Calculated values (PBE, VASP 6.6.1) of the effective electron mass, formation energy and minimum direct gap are listed for 9 crystals that contain sodium.

<table>
<tr><th>crystal</th><th>structure</th><th>electron mass (mₑ)</th><th>formation energy (eV/atom)</th><th>minimum direct gap (eV)</th></tr>
<tr><td>Na3PSe3</td><td>P2_13</td><td>4.8</td><td>-0.789</td><td>2.192</td></tr>
<tr><td>Na2Bi2SO3</td><td>Imm2</td><td>0.6</td><td>-1.122</td><td>1.615</td></tr>
<tr><td>Na2SeO4</td><td>Fddd</td><td>0.5</td><td>-1.367</td><td>3.372</td></tr>
<tr><td>Na3TaH6O7</td><td>R3</td><td>0.5</td><td>-1.625</td><td>4.644</td></tr>
<tr><td>KNa7B4O10</td><td>P1</td><td>0.5</td><td>-2.084</td><td>3.682</td></tr>
<tr><td>Na3AsSe4</td><td>P-42_1c</td><td>0.5</td><td>-0.699</td><td>0.540</td></tr>
<tr><td>Na5I2Cl3</td><td>C2/m</td><td>0.3</td><td>-1.616</td><td>3.504</td></tr>
<tr><td>KNaH2Se2</td><td>Pm</td><td>0.3</td><td>-0.615</td><td>2.277</td></tr>
<tr><td>RbNaSe</td><td>half-Heusler</td><td>0.3</td><td>-0.970</td><td>1.895</td></tr>
</table>

The minimum direct gap is largest for Na3TaH6O7 (4.644 eV) and smallest for Na3AsSe4 (0.540 eV). In most cases, the crystal with the higher formation energy has the smaller minimum direct gap. KNaH2Se2 and Na2Bi2SO3 go against this. KNaH2Se2 has the higher formation energy (-0.615 eV/atom against -1.122 eV/atom), yet its minimum direct gap is larger: 2.277 eV against 1.615 eV. Of the crystals, 5 contain selenium. Their mean minimum direct gap is 2.055 eV, against 3.361 eV for the others.